### Films with (110) faces: band gap and surface energy

Listed below are band gap and surface energy of 19 films with (110) faces. All values were calculated with PBEsol using ABINIT 10.8.3.

| crystal | crystal structure | film | band gap (eV) | surface energy (J/m²) |
|---|---|---|---|---|
| SiO2(110) | C222_1 | 4.4 Å | 5.50 | 0.6 |
| RbBr(110) | rock salt | 4.8 Å | 4.13 | 0.2 |
| NaBr(110) | rock salt | 6.3 Å | 3.46 | 0.3 |
| CsI(110) | rock salt | 8.1 Å | 3.29 | 0.2 |
| AlP(110) | zinc blende | 3.9 Å | 2.19 | 0.8 |
| CaS(110) | rock salt | 10.0 Å | 1.87 | 1.0 |
| ZnTe(110) | zinc blende | 10.7 Å | 1.71 | 0.3 |
| CdSe(110) | zinc blende | 8.6 Å | 1.34 | 0.3 |
| GaP(110) | zinc blende | 9.6 Å | 0.86 | 0.9 |
| BP(110) | zinc blende | 12.8 Å | 0.31 | 2.2 |
| Al(110) | fcc | 8.5 Å | 0.00 | 1.2 |
| TiAg(110) | P4/nmm | 4.1 Å | 0.00 | 1.7 |
| Ti(110) | fcc | 10.0 Å | 0.00 | 2.1 |
| W(110) | bcc | 8.9 Å | 0.00 | 3.6 |
| ZnNi(110) | P4/mmm | 9.4 Å | 0.00 | 1.9 |
| Li(110) | bcc | 7.3 Å | 0.00 | 0.5 |
| CdO(110) | rock salt | 6.7 Å | 0.00 | 1.3 |
| Ti2AlMo(110) | Heusler | 8.9 Å | 0.00 | 2.2 |
| LiAl(110) | Fd-3m | 8.9 Å | 0.00 | 0.8 |

A larger band gap tends to go with a lower surface energy, with some exceptions. CaS(110) and Li(110) go against this tendency. The band gap of CaS(110) is 1.87 eV and that of Li(110) is 0.00 eV, but the surface energy of CaS(110), 1.0 J/m², is higher than that of Li(110), 0.5 J/m². The surface energy averages 2.0 J/m² among the 3 crystals that contain titanium and 1.0 J/m² among the rest.